For 6 crystals of space group Cm that contain carbon, the lattice parameter b and mean nearest-neighbour distance given here were obtained from TPSS calculations carried out with VASP. The mean atomic mass needs no calculation of the crystal and is obtained from the formula alone.

| crystal | b (Å) | mean atomic mass (u) | mean nearest-neighbour distance (Å) |
|---|---|---|---|
| Zr3Hf3CN5 | 3.183 | 74 | 2.2740 |
| Ge3C5 | 3.111 | 35 | 1.7887 |
| SiC | 2.953 | 20 | 1.8241 |
| Si4GeSn2C | 3.888 | 54 | 2.2135 |
| GeC7 | 2.689 | 20 | 1.6063 |
| TaNb2CO2 | 2.968 | 68 | 2.2364 |

The lattice parameter b ranges from 2.689 Å for GeC7 up to 3.888 Å for Si4GeSn2C. There is a general tendency for the lattice parameter b to be larger in crystals whose mean atomic mass is higher. Zr3Hf3CN5 and Si4GeSn2C go against this: Zr3Hf3CN5 has the higher mean atomic mass of the two (74 u against 54 u), yet its lattice parameter b is smaller (3.183 Å against 3.888 Å).